Maximum atomic spin moment and lattice parameter a: values for crystals of space group P4mm

Calculations with PBE+U in VASP supplied the maximum atomic spin moment and lattice parameter a shown below for 9 crystals of space group P4mm.

```
crystal	max. spin moment of an atom (μB)	a (Å)
Gd2Ga7Fe	6.9	4.179
Gd2Ga7Au	6.9	4.295
LaGdCu4Sn4	6.9	4.466
SrEu3Br4F4	6.7	4.247
LaEuGa7Ni	6.7	4.330
K2MnCuF6	4.6	4.189
TlFeSn2O6	3.7	5.420
HfMnPb2O6	3.3	5.636
ZrMnPb2O6	3.1	5.640
```

No crystal in the table exceeds the lattice parameter a of ZrMnPb2O6, which is 5.640 Å, and none falls below that of Gd2Ga7Fe, which is 4.179 Å. There is a general tendency for the maximum atomic spin moment to be smaller in crystals with a larger lattice parameter a. The tendency does not hold for LaGdCu4Sn4 and K2MnCuF6. With a lattice parameter a of 4.466 Å, LaGdCu4Sn4 exceeds K2MnCuF6 (4.189 Å), while its maximum atomic spin moment of 6.9 μB is larger than the 4.6 μB of K2MnCuF6.